The table lists 16 crystals that contain strontium together with their mean nearest-neighbour distance, Debye temperature and longitudinal speed of sound, calculated with PET-OMat-S in UPET.

<table>
<tr><th>crystal</th><th>mean nearest-neighbour distance (Å)</th><th>elastic Debye temperature (K)</th><th>longitudinal speed of sound (km/s)</th></tr>
<tr><td>Sr2MnFeO6 (P4/mmm)</td><td>2.0992</td><td>577.89</td><td>6.7</td></tr>
<tr><td>BaSrZr2O6 (Fm-3m)</td><td>2.2767</td><td>539.85</td><td>6.9</td></tr>
<tr><td>SrCaH4 (Pmn2_1)</td><td>2.3587</td><td>459.43</td><td>5.4</td></tr>
<tr><td>SrMoO3 (cubic perovskite)</td><td>2.2015</td><td>423.53</td><td>6.2</td></tr>
<tr><td>SrRu2PbO6 (Fm-3m)</td><td>2.1553</td><td>387.38</td><td>5.5</td></tr>
<tr><td>SrGaNO2 (P4/mmm)</td><td>2.1563</td><td>380.01</td><td>5.6</td></tr>
<tr><td>SrNi5 (P6/mmm)</td><td>2.5177</td><td>375.42</td><td>5.1</td></tr>
<tr><td>Sr3Mn2O8 (R-3m)</td><td>1.8864</td><td>368.33</td><td>5.2</td></tr>
<tr><td>Sr6AlGaN6 (P-6)</td><td>2.1743</td><td>355.33</td><td>5.0</td></tr>
<tr><td>Sr3GaN3 (P6_3/m)</td><td>2.1951</td><td>352.83</td><td>4.9</td></tr>
<tr><td>Sr2Ca2GeSn (Pmn2_1)</td><td>3.2048</td><td>231.90</td><td>3.8</td></tr>
<tr><td>BaSrCd4Si4 (Cm)</td><td>2.7923</td><td>218.64</td><td>3.7</td></tr>
<tr><td>Ba2SrCaLi4Bi4 (C2/m)</td><td>3.0894</td><td>202.88</td><td>3.1</td></tr>
<tr><td>Sr2Au3PdGe4 (Ibam)</td><td>2.7647</td><td>189.40</td><td>3.3</td></tr>
<tr><td>SrPtSn3 (I4mm)</td><td>2.8462</td><td>165.74</td><td>3.3</td></tr>
<tr><td>BaSr3Pb4 (Cm)</td><td>3.3567</td><td>138.98</td><td>2.6</td></tr>
</table>

Crystals with a higher longitudinal speed of sound tend to have a smaller mean nearest-neighbour distance. An exception is BaSrZr2O6 compared with Sr3Mn2O8. Although BaSrZr2O6 has the higher longitudinal speed of sound, 6.9 km/s against 5.2 km/s, its mean nearest-neighbour distance of 2.2767 Å is larger than the 1.8864 Å of Sr3Mn2O8. Of all crystals listed, BaSr3Pb4 has the largest mean nearest-neighbour distance (3.3567 Å) and Sr3Mn2O8 the smallest (1.8864 Å). Calculations of this kind do not establish whether all of these crystals can be made. Some of them exist only on paper.